Crystals of space group P3m1: formation energy and density

Using VASP and r2SCAN+rVV10, the formation energy and density were calculated for 9 crystals of space group P3m1. The results are tabulated below.

```
crystal     formation energy (eV/atom)  density (g/cm³)
GaAlN2                          −1.230              4.8
Ga3InS4                         −0.773              4.1
TaNbTe3S                        −0.638              7.5
WSnS4                           −0.527              5.8
TaNb2WC2                        −0.483             11.7
GaInP2                          −0.380              4.5
Al3Sb2As                        −0.312              4.1
Ge2Sb2Se5                       −0.182              5.9
GaGe2SbTe5                      −0.103              6.4
```

The formation energies range from −1.230 eV/atom for GaAlN2 to −0.103 eV/atom for GaGe2SbTe5. The density and the formation energy appear to be unrelated for the crystals considered here. A mean formation energy of −0.199 eV/atom is found for the 3 crystals that contain antimony, against −0.672 eV/atom for all other entries.